# Computed density, lattice parameter a and minimum direct gap, crystals with the rock-salt structure

Given: the density, lattice parameter a and minimum direct gap of 13 crystals with the rock-salt structure, as calculated with MS2 in GPAW 26.7.0.

<table>
<tr><th>crystal</th><th>density (g/cm³)</th><th>a (Å)</th><th>minimum direct gap (eV)</th></tr>
<tr><td>AlN</td><td>4.12</td><td>4.044</td><td>6.195</td></tr>
<tr><td>PbSe</td><td>8.28</td><td>6.122</td><td>0.314</td></tr>
<tr><td>CsCl</td><td>3.27</td><td>6.996</td><td>5.560</td></tr>
<tr><td>GaN</td><td>7.30</td><td>4.239</td><td>2.638</td></tr>
<tr><td>NaI</td><td>3.71</td><td>6.453</td><td>4.488</td></tr>
<tr><td>NaBr</td><td>3.26</td><td>5.939</td><td>5.000</td></tr>
<tr><td>ScN</td><td>4.31</td><td>4.495</td><td>1.240</td></tr>
<tr><td>KF</td><td>2.56</td><td>5.319</td><td>6.619</td></tr>
<tr><td>RbCl</td><td>2.79</td><td>6.604</td><td>5.599</td></tr>
<tr><td>RbI</td><td>3.45</td><td>7.421</td><td>4.529</td></tr>
<tr><td>AgCl</td><td>5.60</td><td>5.540</td><td>3.268</td></tr>
<tr><td>CaSe</td><td>3.78</td><td>5.937</td><td>3.455</td></tr>
<tr><td>LiCl</td><td>2.14</td><td>5.086</td><td>7.342</td></tr>
</table>

Of these, LiCl has the largest minimum direct gap (7.342 eV) and PbSe the smallest minimum direct gap (0.314 eV). As a tendency, the density is lower where the minimum direct gap is larger. AlN and NaBr go against it. Although the minimum direct gap of AlN (6.195 eV) is larger than that of NaBr (5.000 eV), its density (4.12 g/cm³) is higher than the 3.26 g/cm³ of NaBr.